Calculated density and minimum direct gap of crystals of space group I-4m2

Calculations with AM05, run in SIESTA, provide the density and minimum direct gap of the 13 crystals of space group I-4m2 below.

| crystal | density (g/cm³) | minimum direct gap (eV) |
|---|---|---|
| Al4GaP5 | 2.67 | 1.581 |
| Si5Ge | 2.84 | 0.558 |
| Al2In3P5 | 3.87 | 1.302 |
| NbAlO4 | 4.41 | 1.781 |
| ZnCd2S3 | 4.58 | 1.474 |
| Sc2InN3 | 4.62 | 1.966 |
| Al2InN3 | 4.83 | 1.842 |
| Al2In3As5 | 4.85 | 0.400 |
| TiSnO4 | 4.91 | 2.653 |
| Al2B3Sb5 | 5.17 | 0.255 |
| NbInO4 | 5.30 | 2.304 |
| Al2In3N5 | 5.77 | 0.591 |
| B3Sb2As | 5.83 | 0.885 |

Of all entries, B3Sb2As has the highest density (5.83 g/cm³) and Al4GaP5 the lowest density (2.67 g/cm³). Knowing the minimum direct gap of a crystal here says little about its density.